### Calculated formation energy, density and volume per atom of crystals that contain platinum

For this report I calculated the formation energy, density and volume per atom of 11 crystals that contain platinum with PBE, using VASP, and the results are collected in the table. I did not calculate the mean atomic mass, since it can be worked out from the chemical formula alone.

| crystal | structure | mean atomic mass (u) | formation energy (eV/atom) | density (g/cm³) | volume per atom (Å³) |
|---|---|---|---|---|---|
| Ti3PtS8 | R-3m | 49.60 | -0.9784 | 4.1 | 19.86 |
| K2PtCl6 | Fm-3m | 54.00 | -1.2454 | 3.2 | 27.81 |
| Al8PtRh2Ru | C2/m | 59.82 | -0.6388 | 5.8 | 17.23 |
| PtRhO4 | Cmmm | 60.33 | -0.6489 | 9.2 | 10.94 |
| Ni3PtSi4 | Pm | 60.44 | -0.5423 | 7.7 | 13.04 |
| Cs4PdPtC4 | P-3m1 | 88.12 | -0.0842 | 4.8 | 30.25 |
| NiPtSiGe | P4mm | 88.62 | -0.3603 | 10.4 | 14.19 |
| Ni4Pt3 | C2/m | 117.14 | -0.0349 | 14.8 | 13.18 |
| FeNiAuPt | Pmmm | 126.65 | -0.0332 | 14.8 | 14.21 |
| CdPt2Sn | P-6m2 | 155.32 | -0.3912 | 12.4 | 20.84 |
| AuHg2PtGe2 | R-3m | 156.41 | -0.0360 | 11.7 | 22.25 |

Cs4PdPtC4 and NiPtSiGe have nearly the same mean atomic mass (88.12 u and 88.62 u), but their densities are clearly different, at 4.8 g/cm³ and 10.4 g/cm³. There is a rough trend in the table. The crystals with a higher mean atomic mass usually also have a higher density.

I noticed at least one case that does not fit. With 156.41 u, the mean atomic mass of AuHg2PtGe2 is higher than the 117.14 u of Ni4Pt3, but the density of AuHg2PtGe2 is lower, at 11.7 g/cm³ against 14.8 g/cm³. Density is the mean atomic mass divided by the volume per atom. For AuHg2PtGe2 the volume per atom is 22.25 Å³, and for Ni4Pt3 it is 13.18 Å³. This is why AuHg2PtGe2 is less dense than Ni4Pt3, even though its atoms are heavier. The mean density is 11.9 g/cm³ among the 4 crystals that contain nickel and 7.3 g/cm³ among those that do not.